## Comparing effective hole mass, density and volume per atom across crystals that contain caesium

All of the numbers in the following table come from calculations with SCAN, run in VASP. They give the effective hole mass, density and volume per atom of 9 crystals that contain caesium.

```
crystal                     hole mass (mₑ)  density (g/cm³)  volume per atom (Å³)
CsKH2F4 (I422)                        2.86              3.3                 15.94
CsGeCl3 (cubic perovskite)            0.09              3.6                 28.98
CsHF2 (I4/mcm)                        2.61              4.0                 17.92
Cs2PtCl6 (Fm-3m)                      3.53              4.2                 29.92
CsPbBr3 (cubic perovskite)            0.16              4.7                 41.41
CsGeI3 (cubic perovskite)             0.04              4.7                 41.25
CsPbI2Br (P4/mmm)                     0.15              4.8                 46.99
CsPbBr3 (Pnma)                        1.51              5.1                 37.74
CsAu3Te2 (P-3m1)                      0.72              7.7                 34.99
```

Reading down the column, we find that the density is highest for CsAu3Te2, at 7.7 g/cm³, and lowest for CsKH2F4, at 3.3 g/cm³. The density and the volume per atom generally go up together here: where the density is higher, the volume per atom is usually larger too.

The comparison of CsAu3Te2 with CsPbBr3 (cubic perovskite) goes against the trend. Although CsAu3Te2 has the higher density of the two, 7.7 g/cm³ rather than 4.7 g/cm³, its volume per atom is smaller: 34.99 Å³ against 41.41 Å³. To find the density, we divide the mean atomic mass by the volume per atom. With the mass in u and the volume in Å³, this ratio is multiplied by 1.6605 to turn it into g/cm³.